Density of states near the Fermi level and work function for films that contain palladium

For 8 films that contain palladium, the density of states near the Fermi level and work function below were calculated with LDA using SIESTA 5.4.2. Before these calculations, each structure was relaxed with r2SCAN.

\begin{tabular}{lrrrr}
\hline
crystal & crystal structure & film & DOS within 0.2 eV of the Fermi level (states/eV per atom) & work function (eV) \\
\hline
NiPdSi2(110) & Pmm2 & 4.6 Å & 0.3 & 5.01 \\
PdPtSi2(010) & P2\_1/m & 7.1 Å & 0.4 & 4.92 \\
Ag2PdSn(100) & Pmmn & 7.0 Å & 0.4 & 4.79 \\
NiPdSiGe(001) & P2\_1 & 16.7 Å & 0.4 & 4.62 \\
GaNiPdAs(010) & Pmn2\_1 & 16.9 Å & 0.5 & 5.03 \\
Pd2Te3(11-20) & R-3 & 10.6 Å & 0.5 & 5.13 \\
Ta8Pd(100) & I4/mmm & 14.4 Å & 1.0 & 3.51 \\
Ni4Pd(100) & C2/m & 10.8 Å & 1.8 & 4.83 \\
\hline
\end{tabular}

The work function ranges from 3.51 eV for Ta8Pd(100) to 5.13 eV for Pd2Te3(11-20). No clear link between work function and density of states near the Fermi level appears here. Ag2PdSn(100) and Ni4Pd(100) are close in work function, at 4.79 eV and 4.83 eV, yet far apart in density of states near the Fermi level, at 0.4 states/eV per atom and 1.8 states/eV per atom.